Calculated minimum optical phonon frequency, maximum zone-centre phonon frequency without LO shift and density for crystals of space group Cmcm

The table gives calculated minimum optical phonon frequency, maximum zone-centre phonon frequency without LO shift and density for 7 crystals of space group Cmcm. The calculations were done in VASP 6.6.1 at the rev-vdW-DF2 level.

| crystal | min. optical phonon at Γ (cm⁻¹) | max. phonon at Γ, no LO shift (cm⁻¹) | density (g/cm³) |
|---|---|---|---|
| SnS | -72.2 | 233 | 5.19 |
| Ge2O3 | -45.3 | 651 | 5.47 |
| SnSe | -44.8 | 159 | 6.13 |
| TlCl | 21.7 | 108 | 6.60 |
| InBr | 23.1 | 95 | 5.02 |
| InCl | 28.3 | 124 | 4.28 |
| PbSe | 30.0 | 134 | 8.28 |

For these crystals, the maximum zone-centre phonon frequency without LO shift does not follow the density in any obvious way. Looking at the density, the two ends are PbSe (8.28 g/cm³) and InCl (4.28 g/cm³). If a frequency in the phonon table is below zero, it should be read as imaginary. This means the structure in this form is not stable.